Crystals of four elements and their minimum direct gap and density

The table lists 16 crystals of four elements. For each, it gives the minimum direct gap and density. All values were calculated with r2SCAN in VASP 6.6.1.

| crystal | minimum direct gap (eV) | density (g/cm³) |
|---|---|---|
| Al2GaInP4 (R3m) | 1.678 | 3.5 |
| Sr3HfSn2O9 (Cmmm) | 3.725 | 6.7 |
| AlGa3InSb5 (R3m) | 0.249 | 5.3 |
| SnBiPS6 (R3) | 1.100 | 4.5 |
| Ca2ZnCl2O2 (I4/mmm) | 3.655 | 3.6 |
| KLiH2O2 (P-4m2) | 4.115 | 1.9 |
| YScIn2N4 (P3m1) | 1.192 | 5.5 |
| AlIn2Sb2As (Imm2) | 0.418 | 5.2 |
| HfGe4SnO8 (P2/m) | 1.960 | 5.9 |
| Be2GeSnSb4 (I-4) | 0.483 | 5.4 |
| Ti2SnPb3O9 (Pmm2) | 2.525 | 8.3 |
| MgWPb2O6 (Fm-3m) | 3.021 | 9.4 |
| AlGaCdTe4 (I-4) | 2.054 | 5.2 |
| Al2Ga2InN5 (Cm) | 2.133 | 5.4 |
| LiAlSn2O6 (Pmm2) | 1.365 | 5.0 |
| LuTaPb2O6 (P4/mmm) | 1.459 | 10.0 |

Sort the crystals by minimum direct gap. The density then shows no clear order. LuTaPb2O6 has the highest density in the table, at 10.0 g/cm³. KLiH2O2 has the lowest, at 1.9 g/cm³.